For 9 carbon-doped crystals, the table reports gap between filled and empty levels and maximum atomic spin moment as obtained from calculations with r2SCAN. These calculations were carried out in GPAW 26.7.0.

```json
[
  {"crystal": "SiGe5N8", "crystal structure": "Pm", "defect": "C-doped, cell of 28 atoms", "gap between filled and empty levels (eV)": 1.329, "max. spin moment of an atom (μB)": 0.265},
  {"crystal": "H4NF", "crystal structure": "P6_3mc", "defect": "C-doped, cell of 36 atoms", "gap between filled and empty levels (eV)": 3.013, "max. spin moment of an atom (μB)": 0.271},
  {"crystal": "Si3N4", "crystal structure": "P31c", "defect": "C-doped, cell of 28 atoms", "gap between filled and empty levels (eV)": 1.783, "max. spin moment of an atom (μB)": 0.247},
  {"crystal": "AlIn3N4", "crystal structure": "Pm", "defect": "C-doped, cell of 32 atoms", "gap between filled and empty levels (eV)": 0.105, "max. spin moment of an atom (μB)": 0.183},
  {"crystal": "Y2PF3", "crystal structure": "Cmmm", "defect": "C-doped, cell of 24 atoms", "gap between filled and empty levels (eV)": 1.101, "max. spin moment of an atom (μB)": 0.232},
  {"crystal": "YScAlInN4", "crystal structure": "Cm", "defect": "C-doped, cell of 32 atoms", "gap between filled and empty levels (eV)": 0.572, "max. spin moment of an atom (μB)": 0.189},
  {"crystal": "Ge3N4", "crystal structure": "I-43d", "defect": "C-doped, cell of 28 atoms", "gap between filled and empty levels (eV)": 1.634, "max. spin moment of an atom (μB)": 0.268},
  {"crystal": "Ge3Sn3N8", "crystal structure": "P-6", "defect": "C-doped, cell of 28 atoms", "gap between filled and empty levels (eV)": 1.016, "max. spin moment of an atom (μB)": 0.266},
  {"crystal": "YScAl4N6", "crystal structure": "Cm", "defect": "C-doped, cell of 36 atoms", "gap between filled and empty levels (eV)": 1.072, "max. spin moment of an atom (μB)": 0.222}
]
```

Across the table, the maximum atomic spin moment is largest for C-doped H4NF and smallest for C-doped AlIn3N4. The two values are 0.271 μB and 0.183 μB. The data show a tendency for the gap between filled and empty levels and the maximum atomic spin moment to move together. A crystal with a larger gap between filled and empty levels mostly has a larger maximum atomic spin moment.

C-doped Si3N4 runs against this tendency when compared with C-doped Ge3Sn3N8. Its gap between filled and empty levels is larger, with 1.783 eV as opposed to 1.016 eV. Its maximum atomic spin moment, however, is smaller, with 0.247 μB as opposed to 0.266 μB. The 3 crystals that contain aluminium have a mean maximum atomic spin moment of 0.198 μB. The remaining crystals average 0.258 μB.